# Crystals of space group P4/mmm, calculated transverse speed of sound and elastic constant C44

For 14 crystals of space group P4/mmm, the transverse speed of sound and elastic constant C44 below were calculated with MACE-MPA-0 using MACE 0.3.16.

```
crystal     transverse speed of sound (km/s)  C44 (GPa)
Sr2TaAlO6                                4.0        101
Zr2CO                                    4.1         93
NaPb                                     1.3         14
La2GaCu                                  1.8         27
Li2SnPb                                  1.5         20
Sc2GaCo                                  3.0         59
La3Al2FeO9                               4.1        119
ZrAl2PbO6                                4.0        125
Gd4BiSbO4                                2.0         27
BaSrRu2O6                                3.0         67
Al2RhRu                                  4.1        128
TiAlN2                                   5.5        168
GaPd5P                                   2.4         58
BaCaSn2O6                                3.6         70
```

The elastic constant C44 is highest for TiAlN2 and lowest for NaPb, at 168 GPa and 14 GPa. Transverse speed of sound and elastic constant C44 tend to rise together: a higher transverse speed of sound mostly means a higher elastic constant C44. Zr2CO and ZrAl2PbO6 run against the tendency. Zr2CO has the higher transverse speed of sound, 4.1 km/s against 4.0 km/s, yet the lower elastic constant C44, 93 GPa against 125 GPa. Averaged over the 5 crystals that contain aluminium, the elastic constant C44 is 128 GPa. Over the others it is 48 GPa.